This table lists the density of states near the Fermi level and work function of 9 films with (11-20) faces. All values were calculated with BEEF-vdW in VASP 6.6.1. We did not relax the structures with the same method. That step was done with r2SCAN.

\begin{tabular}{lrrrr}
\hline
crystal & crystal structure & film & DOS within 0.2 eV of the Fermi level (states/eV per atom) & work function (eV) \\
\hline
VGe2(11-20) & P6\_222 & 4.0 Å & 0.72 & 4.65 \\
Zr3NbC2N2(11-20) & R-3m & 8.1 Å & 0.45 & 3.29 \\
Zr2TaSiC4(11-20) & P3m1 & 8.5 Å & 0.30 & 3.54 \\
LaAlSi2(11-20) & P-3m1 & 8.3 Å & 0.41 & 3.72 \\
Ti2CoNi2Si4(11-20) & P3m1 & 7.7 Å & 0.62 & 4.56 \\
TiTaCN(11-20) & R3m & 6.1 Å & 0.47 & 4.05 \\
ScInCu(11-20) & P6\_3/mmc & 4.5 Å & 1.21 & 4.25 \\
La2CoCuO6(11-20) & R-3 & 10.9 Å & 0.55 & 5.57 \\
Pd2Te3(11-20) & R-3 & 10.6 Å & 0.50 & 5.13 \\
\hline
\end{tabular}

Of all crystals here, ScInCu(11-20) has the highest density of states near the Fermi level: 1.21 states/eV per atom. Zr2TaSiC4(11-20) has the lowest density of states near the Fermi level: 0.30 states/eV per atom. Compare the density of states near the Fermi level with the work function. On the whole, a higher density of states near the Fermi level comes with a larger work function. Compare ScInCu(11-20) with La2CoCuO6(11-20). The density of states near the Fermi level is 1.21 states/eV per atom for ScInCu(11-20) and 0.55 states/eV per atom for La2CoCuO6(11-20). By the tendency, you would expect the opposite of what we find: the work function of ScInCu(11-20) is smaller, 4.25 eV against 5.57 eV.